The numbers below are calculated, not measured. They give band gap, mean nearest-neighbour distance and lattice parameter c for 7 crystals with the rutile structure that contain oxygen, from revPBE runs in SIESTA. The mean atomic mass is not a result of the runs. It comes from the formula.

| crystal | mean atomic mass (u) | band gap (eV) | mean nearest-neighbour distance (Å) | c (Å) |
|---|---|---|---|---|
| NbO2 | 42 | 0.0 | 2.040 | 2.9350 |
| IrO2 | 75 | 0.0 | 1.979 | 3.1885 |
| WO2 | 72 | 0.0 | 1.990 | 2.7181 |
| TiO2 | 27 | 1.8 | 1.967 | 2.9819 |
| ZrO2 | 41 | 3.5 | 2.124 | 3.2797 |
| HfO2 | 70 | 3.8 | 2.111 | 3.2537 |
| SiO2 | 20 | 4.7 | 1.783 | 2.7088 |

The series TiO2 1.8 eV, ZrO2 3.5 eV, HfO2 3.8 eV changes just one element, down a group. The band gap goes up each time. Crystals with a larger band gap mostly have a lower mean atomic mass. It's a tendency, not a rule. HfO2 and TiO2 go against this. HfO2 has the larger band gap of the two (3.8 eV against 1.8 eV), but its mean atomic mass is higher: 70 u against 27 u.